Calculated minimum direct gap, minimum optical phonon frequency and lattice thermal conductivity at 300 K of crystals that contain germanium

This section collects minimum direct gap, minimum optical phonon frequency and lattice thermal conductivity at 300 K for 11 crystals that contain germanium. All values are my own r2SCAN results from the unnamed code.

```
crystal,structure,minimum direct gap (eV),min. optical phonon at Γ (cm⁻¹),lattice thermal conductivity at 300 K (W/(m K))
MgCu2GeTe4,I-42m,0.4,49.8,6.54
Zn2SiGeSb4,I-4,0.5,57.5,17.19
Hf3GeO8,Pmmm,2.2,57.8,10.90
CdGeP2,I-42d,1.2,64.8,14.35
GeSnO4,Pmmm,1.6,91.6,15.46
GeTe,R3m,0.9,106.3,3.53
HfGe2SnO8,I-4,3.2,129.6,7.08
Ge3SnO8,Immm,2.1,133.6,22.73
Mg3ZnGe2O8,R-3m,3.2,146.4,18.91
SiGeO4,Pmmm,3.9,168.8,37.49
GeO2,Pbcn,2.8,199.3,28.61
```

- Where the minimum optical phonon frequency is higher, the minimum direct gap tends to be larger too.
- The tendency does not hold for GeTe and Hf3GeO8. Although GeTe has the higher minimum optical phonon frequency, 106.3 cm⁻¹ compared with 57.8 cm⁻¹, its minimum direct gap of 0.9 eV is smaller than the 2.2 eV of Hf3GeO8.
- The 7 crystals that contain oxygen have a mean minimum optical phonon frequency of 132.4 cm⁻¹, against 69.6 cm⁻¹ for the others.